The table lists density and lattice parameter a for 12 crystals of the CsCl type, calculated with RPBE in VASP. Mean atomic masses come from the chemical formulas, not from the calculations.

```
crystal,mean atomic mass (u),density (g/cm³),a (Å)
NaCl,29.2,2.1,3.591
LiF,13.0,2.5,2.598
ScAl,36.0,3.0,3.411
TiAl,37.4,3.8,3.211
TiCo,53.4,6.5,3.008
AlRu,64.0,7.7,3.021
PbS,119.6,7.8,3.700
ZnCu,64.5,7.9,3.007
PbTe,167.4,8.3,4.054
PbSe,143.1,8.4,3.832
YHg,144.7,9.0,3.767
HfGe,125.6,10.8,3.376
```

Sorting by mean atomic mass roughly sorts by lattice parameter a as well, with larger lattice parameters a mostly among crystals of higher mean atomic mass. The tendency fails for ZnCu compared with NaCl. Its mean atomic mass is higher (64.5 u against 29.2 u), but its lattice parameter a is smaller (3.007 Å against 3.591 Å). Compared with ScAl, AlRu too combines a higher mean atomic mass (64.0 u against 36.0 u) with a smaller lattice parameter a (3.021 Å against 3.411 Å). Crystals that contain lead (3 in the table) average 3.862 Å in lattice parameter a, while the others average 3.221 Å.